Minimum direct gap and mean nearest-neighbour distance for a set of crystals of space group R3m

Calculated with PBEsol+U in SIESTA, the minimum direct gap and mean nearest-neighbour distance of 8 crystals of space group R3m are summarized in the following table.

```
crystal	minimum direct gap (eV)	mean nearest-neighbour distance (Å)
HfTiPb2O6	2.657	2.10
ZrTiPb2O6	2.671	2.09
PbTiO3	1.991	2.09
TiSnPb2O6	2.493	2.09
MgTiO3	3.057	1.90
HfSi3O8	4.869	1.65
Si3SnO8	2.807	1.64
TiSi3O8	4.436	1.64
```

There is a clear tendency for the mean nearest-neighbour distance to be smaller in crystals whose minimum direct gap is larger. One departure from this trend involves HfTiPb2O6 and PbTiO3: although the minimum direct gap of HfTiPb2O6 is larger (2.657 eV versus 1.991 eV), its mean nearest-neighbour distance, 2.10 Å, is larger than that of PbTiO3, 2.09 Å.

Some of these crystals exist only on paper, and calculations of this kind cannot tell whether all of them can be made.